In the following table I have gathered the degree of spin polarisation near the Fermi level, Fermi velocity and net spin moment per atom of 18 crystals that contain iron, which were obtained from PBE calculations carried out in GPAW. Before these calculations, the structures of the crystals had been relaxed with a different method, PBEsol. The mean atomic mass is included for comparison, and it is obtained from the chemical formula rather than from the calculations.

```
crystal             degree of spin polarisation (%)  mean atomic mass (u)  mean Fermi velocity (×10⁵ m/s)  net moment per atom (μB)
FeCoNi2 (F-43m)                                  67                  58.0                             2.4                     1.372
MnFeTe2 (P-3m1)                                   7                  91.5                             3.3                     1.172
Fe2NiPt (Pmmm)                                   41                  91.4                             4.3                     1.604
FeCoCuPd (Pmmm)                                  63                  71.2                             3.1                     1.232
GaFe2Co (Heusler)                                54                  60.1                             2.7                     1.423
FeCoPdRh (Pmmm)                                  25                  81.0                             3.2                     1.391
FeAu3 (C2/m)                                     60                 161.7                             4.2                     0.764
FeCoPd (Imm2)                                    73                  73.7                             2.6                     1.591
Fe2PdPt (Pmmm)                                   46                 103.3                             4.5                     1.619
FeCo3 (Cu3Au type)                               49                  58.2                             3.2                     1.784
FeCoPd2 (Heusler)                                87                  81.9                             2.2                     1.397
SrFeO2 (P4/mmm)                                  61                  43.9                             3.5                     0.736
Fe2NCl (P3m1)                                     3                  40.3                             2.3                     1.077
CrAlFe2 (Heusler)                                88                  47.7                             1.3                     0.241
VFeN2 (P-4m2)                                     1                  33.7                             2.2                     0.139
MnFeCoNi (Pmm2)                                  35                  57.1                             2.4                     0.930
TiVFe2 (P4/mmm)                                  61                  52.6                             2.5                     0.167
FeCuPt2 (P4/mmm)                                 59                 127.4                             3.7                     0.990
```

Crystals with a higher mean atomic mass tend to have a higher Fermi velocity as well, although this is a general tendency and not a strict rule. Not all crystals fit this pattern, as the case of FeCoPd2 and SrFeO2 shows: the mean atomic mass of FeCoPd2 is higher (81.9 u against 43.9 u), while its Fermi velocity is lower (2.2 ×10⁵ m/s against 3.5 ×10⁵ m/s). A mean Fermi velocity of 4.2 ×10⁵ m/s is found for the 3 crystals that contain platinum, against 2.7 ×10⁵ m/s for all the others.